# Crystals of space group I-4m2 that contain silicon: band gap and volume per atom

The following table covers 15 crystals of space group I-4m2 that contain silicon. The band gap and volume per atom given there were calculated in GPAW 26.7.0 with LDA. It is worth keeping in mind that not all of these crystals are necessarily possible to make. Calculations like these cannot tell, and some exist only on paper.

\begin{tabular}{lrr}
\hline
crystal & band gap (eV) & volume per atom (Å³) \\
\hline
TaSi & 0.000 & 16.109 \\
Si3Ge2C & 0.000 & 16.716 \\
GaSi & 0.000 & 16.384 \\
SiGe & 0.000 & 16.385 \\
Si2Sn & 0.150 & 23.884 \\
SiGe5 & 0.340 & 21.838 \\
YNbSiGeS8 & 0.523 & 20.939 \\
TiSi2C3 & 0.787 & 10.995 \\
ScNbSi2O8 & 3.086 & 10.117 \\
LaTaSiGeO8 & 3.091 & 12.014 \\
ZrSiO4 & 3.484 & 11.080 \\
TaAlSiGeO8 & 3.738 & 9.898 \\
ScTaSi2O8 & 3.741 & 10.131 \\
Hf2TiSiO8 & 3.832 & 11.149 \\
HfSiO4 & 3.988 & 11.062 \\
\hline
\end{tabular}

- There is a general tendency for the volume per atom to be smaller where the band gap is larger.
- This does not hold for Hf2TiSiO8 and ScNbSi2O8. The band gap of Hf2TiSiO8 is larger, at 3.832 eV against 3.086 eV, but its volume per atom is larger, at 11.149 Å³ against 10.117 Å³.
- A further exception concerns YNbSiGeS8 and TaSi: YNbSiGeS8 has the larger band gap of the two (0.523 eV against 0.000 eV), yet its volume per atom is larger than that of TaSi (20.939 Å³ against 16.109 Å³).
- The mean band gap is 3.566 eV for the 7 crystals that contain oxygen, against 0.225 eV for the rest.